## Density and maximum zone-centre phonon frequency without LO shift of crystals that contain tellurium

The density and maximum zone-centre phonon frequency without LO shift shown here were obtained from PET-OMAD-S+D3(BJ) calculations in UPET for 12 crystals that contain tellurium.

| crystal | structure | density (g/cm³) | max. phonon at Γ, no LO shift (cm⁻¹) |
|---|---|---|---|
| NaPTeSe | P3m1 | 3.68 | 368 |
| Mg4TeSe2S | Pmm2 | 3.33 | 340 |
| Zn3Te2S | P3m1 | 5.55 | 314 |
| Cd4TeSe2S | Pmm2 | 5.74 | 265 |
| Hg5Te2Se2S | R3m | 8.21 | 261 |
| Zn4PbTe5 | R3m | 6.17 | 199 |
| InAuTe2 | I-42d | 7.43 | 173 |
| BiSb3Te4Se2 | Pm | 7.25 | 172 |
| SrHfSb2Te2 | P4mm | 8.09 | 164 |
| Hg5Te3Se2 | I-4m2 | 8.24 | 162 |
| Bi2TeSe | P3m1 | 8.80 | 160 |
| CdTe | zinc blende | 6.05 | 154 |

Crystals with a higher maximum zone-centre phonon frequency without LO shift tended to have a lower density. This did not hold for Hg5Te2Se2S and CdTe. The maximum zone-centre phonon frequency without LO shift of Hg5Te2Se2S was higher, 261 cm⁻¹ against 154 cm⁻¹, yet its density was higher, 8.21 g/cm³ against 6.05 g/cm³.